### Change in volume per atom and distance to the site's neighbours in point defects in crystals that contain nitrogen

For 9 point defects in crystals that contain nitrogen, the change in volume per atom and distance to the site's neighbours given below were obtained from PBEsol calculations performed in the unnamed plane-wave code.

```
crystal,crystal structure,defect,change in volume (%),mean distance to neighbours (Å)
Sc3AlN4,R-3m,"Ti-doped, cell of 32 atoms",-1.38,2.1312
Sc5GaN6,P-3m1,"Ti-doped, cell of 48 atoms",-0.98,2.1487
Hf3N2O3,Cmcm,25% C,0.83,2.1658
PtN2,Pa-3,"In-doped, cell of 48 atoms",1.47,2.1795
HfNb3Mo2N6,P3m1,"Cr-doped, cell of 48 atoms",-0.18,2.2079
YAl2N3,P2_1/m,"C-doped, cell of 24 atoms",0.78,2.2532
Hf2Ti2NbN5,R3m,"Sb-doped, cell of 40 atoms",1.92,2.2639
Nb2Cr2CN,P4mm,"F-doped, cell of 24 atoms",1.36,2.2822
AlIn2AsN2,Pm,12.5% Se,7.53,2.5471
```

Among the entries, the largest distance to the site's neighbours belongs to AlIn2AsN2 with 12.5% Se, at 2.5471 Å, and the smallest to Ti-doped Sc3AlN4, at 2.1312 Å. In most cases, the change in volume per atom is larger where the distance to the site's neighbours is larger. Cr-doped HfNb3Mo2N6 and Hf3N2O3 with 25% C run counter to this trend. The distance to the site's neighbours is 2.2079 Å for Cr-doped HfNb3Mo2N6 and 2.1658 Å for Hf3N2O3 with 25% C, whereas the change in volume per atom is -0.18 % and 0.83 %, so that the change in volume per atom of Cr-doped HfNb3Mo2N6 is smaller despite its larger distance to the site's neighbours.